# Results for crystals of four elements: maximum zone-centre phonon frequency without LO shift, minimum optical phonon frequency, volume per atom and formation energy

The table below gives the maximum zone-centre phonon frequency without LO shift, minimum optical phonon frequency, volume per atom and formation energy of 13 crystals of four elements, as calculated with SevenNet-l3i5+D3(BJ) in SevenNet 0.13.0.

| crystal | max. phonon at Γ, no LO shift (cm⁻¹) | min. optical phonon at Γ (cm⁻¹) | volume per atom (Å³) | formation energy (eV/atom) |
|---|---|---|---|---|
| ZrAl2PbO6 (R32) | 762 | −230.4 | 10.5 | −2.61 |
| LaScCdO4 (I4mm) | 657 | −175.2 | 14.7 | −2.28 |
| Ti2SnPb3O9 (Cmmm) | 760 | −143.5 | 12.8 | −2.06 |
| Ca2SnPbF8 (P4mm) | 442 | −96.8 | 15.5 | −3.06 |
| Ga2InCuO4 (P-6m2) | 705 | 29.0 | 12.0 | −1.39 |
| Bi5SbTe5Se4 (Cm) | 159 | 30.5 | 30.9 | −0.29 |
| GaIn2Se2S (Cm) | 282 | 32.5 | 27.2 | −0.54 |
| KZr2AlO6 (Amm2) | 846 | 42.0 | 18.3 | −2.79 |
| TlCu2BSe4 (I-4) | 512 | 44.0 | 20.9 | −0.12 |
| RbLiIBr (R3m) | 233 | 47.5 | 32.3 | −1.68 |
| BaCaSO (R3m) | 339 | 96.7 | 21.9 | −2.41 |
| YSc2In2N5 (C2/m) | 553 | 119.4 | 12.5 | −1.15 |
| ScAlIn2O6 (R3) | 652 | 142.4 | 11.4 | −2.46 |

Where the maximum zone-centre phonon frequency without LO shift is higher, the volume per atom is mostly smaller. Against this tendency, KZr2AlO6 has a higher maximum zone-centre phonon frequency without LO shift than ScAlIn2O6 (846 cm⁻¹ against 652 cm⁻¹) and still a larger volume per atom (18.3 Å³ against 11.4 Å³). A remark on the phonon table: imaginary frequencies are shown as negative numbers. Such a frequency is taken to mean that the structure is not stable as it stands.